A table of density and volume per atom for crystals of space group I4/mmm

Calculations with PBE in VASP 6.6.1 supply the density and volume per atom of 12 crystals of space group I4/mmm, which the following table sets side by side. We take the mean atomic mass straight from each formula rather than from the calculations.

```
crystal     density (g/cm³)  volume per atom (Å³)  mean atomic mass (u)
Hg3Te                  9.72                 31.13                   182
HfNb2Si2O2             7.49                 14.34                    65
SbI2                   5.95                 34.91                   125
Ga3In2                 5.87                 24.82                    88
Ge4P                   5.42                 19.71                    64
CsAs2                  5.38                 29.12                    94
Ga2As3                 4.42                 27.36                    73
Al3SiSe4               4.32                 20.43                    53
GaP2                   3.69                 19.75                    44
Si4P                   2.82                 16.88                    29
Rb3Cl                  2.00                 60.74                    73
Li3H2                  0.77                  9.87                     5
```

Rb3Cl has the largest volume per atom in the table, 60.74 Å³, while Li3H2 has the smallest, 9.87 Å³. Crystals with a larger volume per atom mostly have a higher mean atomic mass as well. The trend does not hold for GaP2 and HfNb2Si2O2. The volume per atom of GaP2 (19.75 Å³) exceeds that of HfNb2Si2O2 (14.34 Å³), while the mean atomic mass of GaP2 (44 u) is lower than the 65 u of HfNb2Si2O2. The 3 crystals that contain silicon have a mean volume per atom of 17.22 Å³, while the others average 28.60 Å³.